# Maximum shift of a host atom and defect formation energy of arsenic interstitials

The table below lists maximum shift of a host atom and defect formation energy for 21 arsenic interstitials. All values were calculated with MACE-MPA-0 in MACE.

| crystal | crystal structure | defect | max. shift of a host atom (Å) | defect formation energy (eV) |
|---|---|---|---|---|
| GaInAs2 | P3m1 | As interstitial, cell of 37 atoms | 1.31 | 1.70 |
| Al5GaAs4P2 | Cm | As interstitial, cell of 37 atoms | 1.06 | 2.95 |
| ZrCuSiAs | P4/nmm | As interstitial, cell of 33 atoms | 2.07 | 2.36 |
| AlAs | zinc blende | As interstitial, cell of 55 atoms | 1.25 | 2.89 |
| InAs | zinc blende | As interstitial, cell of 33 atoms | 1.30 | 2.54 |
| In4Sb3As | P-43m | As interstitial, cell of 33 atoms | 1.30 | 1.43 |
| In2AsN | P-4m2 | As interstitial, cell of 33 atoms | 1.02 | 1.13 |
| Ga2SbAs | P3m1 | As interstitial, cell of 37 atoms | 1.30 | 1.63 |
| AlIn4AsP4 | R3m | As interstitial, cell of 31 atoms | 1.19 | 1.68 |
| NaMgAs | P4/nmm | As interstitial, cell of 49 atoms | 0.60 | 1.52 |
| Al2SbAs | P3m1 | As interstitial, cell of 49 atoms | 2.08 | 2.05 |
| Al2AsP | P3m1 | As interstitial, cell of 37 atoms | 1.12 | 2.56 |
| YCuAs2 | P4/nmm | As interstitial, cell of 33 atoms | 1.13 | 2.59 |
| Ga6SbAs5 | Cm | As interstitial, cell of 25 atoms | 1.18 | 2.09 |
| Ga5InAs6 | Pmm2 | As interstitial, cell of 25 atoms | 1.25 | 2.54 |
| Al5GaInAs7 | Cm | As interstitial, cell of 29 atoms | 2.18 | 2.75 |
| Al3GaSbAs2P | Pm | As interstitial, cell of 33 atoms | 0.76 | 2.33 |
| Sb2AsS2 | C2/m | As interstitial, cell of 31 atoms | 0.58 | 1.85 |
| B6AsP5 | Cm | As interstitial, cell of 25 atoms | 1.41 | 7.06 |
| Ga2AsP | P3m1 | As interstitial, cell of 37 atoms | 1.20 | 2.58 |
| GaAs | R-3m | As interstitial, cell of 29 atoms | 1.32 | 1.92 |

For defect formation energy, the As interstitial in B6AsP5 is at the top with 7.06 eV. The As interstitial in In2AsN is at the bottom with 1.13 eV. Defect formation energy and maximum shift of a host atom don't seem to be related here in any clear way. Split the table by whether the crystals contain phosphorus. The 6 that do average 3.19 eV in defect formation energy, the others 2.07 eV. The defects carry no charge. Their energies count atoms as exchanged with the pure elements.